# Computed Young's modulus and formation energy for crystals of space group C2

The table below gives the Young's modulus and formation energy of 17 crystals of space group C2. All values were obtained from SevenNet-0 calculations carried out in SevenNet.

\begin{tabular}{lrr}
\hline
crystal & Young's modulus (GPa) & formation energy (eV/atom) \\
\hline
LaYNb2O8 & 100.8 & -3.12 \\
ScInN2 & 216.2 & -0.85 \\
LuScSi2O7 & 170.8 & -3.26 \\
LaLuSi2O7 & 132.2 & -3.28 \\
TaVSi2Ge2 & 154.3 & -0.32 \\
Zn5Te2S3 & 48.5 & -0.63 \\
SiGe2SnO8 & 42.4 & -1.88 \\
Al8Cu3Ir & 17.5 & -0.35 \\
Si3Ge3N8 & 292.2 & -0.56 \\
HfSi4Ge2SnO16 & 43.0 & -2.41 \\
Li2Ga2TeS3 & 38.8 & -0.91 \\
Rb4Ni3Pd3S8 & 17.4 & -0.75 \\
Na3Li2ReO6 & 88.0 & -1.82 \\
ZrSi3Ge2N8 & 190.9 & -0.68 \\
LaLuTa2O8 & 149.5 & -3.29 \\
TaNb3N4 & 379.4 & -0.97 \\
Al6SbAs2P3 & 88.7 & -0.50 \\
\hline
\end{tabular}

For the crystals in the table, the Young's modulus and the formation energy appear to be unrelated. Averaged over the 3 crystals that contain lutetium, the formation energy is -3.28 eV/atom. For the other crystals the mean is -1.12 eV/atom.